Table of density and mean nearest-neighbour distance for crystals of space group C2/m that contain carbon

For 9 crystals of space group C2/m that contain carbon, the density and mean nearest-neighbour distance were calculated with r2SCAN using the unnamed plane-wave code, and the results are collected below. Unlike the calculated columns, the mean atomic mass comes from the formula.

```
crystal	density (g/cm³)	mean nearest-neighbour distance (Å)	mean atomic mass (u)
Li2CO3	2.3	1.5398	12.31
LaCO	5.3	2.0183	55.64
Ge3C	5.7	1.9364	57.48
Zr2CN	6.9	2.3080	52.12
Co8BC3	7.8	1.8904	43.19
Nb3CN2	8.1	2.1874	53.12
Nb4W2C3	10.6	2.1582	86.15
Ta6C5	14.4	2.1537	104.16
Ta2WC3	14.8	2.2039	96.96
```

The density is highest for Ta2WC3, at 14.8 g/cm³, and lowest for Li2CO3, at 2.3 g/cm³. Crystals with a higher density tend to have a higher mean atomic mass as well. Co8BC3 runs against this trend: its density is higher than that of LaCO (7.8 g/cm³ against 5.3 g/cm³), yet its mean atomic mass is lower (43.19 u against 55.64 u). LaCO is less dense than Co8BC3 even though its atoms are heavier. The reason is that they take up more room, with a volume per atom of 17.3 Å³ against 9.1 Å³.